The table lists maximum zone-centre phonon frequency without LO shift, Young's modulus and elastic constant C44 for 9 crystals that contain aluminium. All values were calculated with r2SCAN in the unnamed plane-wave code.

| crystal | max. phonon at Γ, no LO shift (cm⁻¹) | Young's modulus (GPa) | C44 (GPa) |
|---|---|---|---|
| Sc2AlN3 (I4/mmm) | 738 | 405.58 | 195.75 |
| TiTa3Al2C2 (P3m1) | 671 | 322.86 | 153.44 |
| ZrAlC2 (R-3m) | 647 | 215.03 | 47.77 |
| Al4Ni3Rh (P4/mmm) | 405 | 203.03 | 129.45 |
| Al3CoRh (P3m1) | 385 | 194.99 | 71.50 |
| Al3SbAs2 (P3m1) | 374 | 99.50 | 34.93 |
| NbMnAlCo (F-43m) | 341 | 329.67 | 132.72 |
| TiAl2Ag (P-6m2) | 334 | 167.58 | 71.29 |
| AlCu2Pt (P-3m1) | 333 | 180.63 | 59.51 |

Of all entries, Sc2AlN3 has the highest maximum zone-centre phonon frequency without LO shift (738 cm⁻¹) and AlCu2Pt the lowest (333 cm⁻¹). A higher maximum zone-centre phonon frequency without LO shift mostly goes with a higher Young's modulus here. The trend is not followed by Al4Ni3Rh and NbMnAlCo. The maximum zone-centre phonon frequency without LO shift of Al4Ni3Rh is higher (405 cm⁻¹, against 341 cm⁻¹ for NbMnAlCo), while the Young's modulus of Al4Ni3Rh, at 203.03 GPa, is lower than the 329.67 GPa of NbMnAlCo.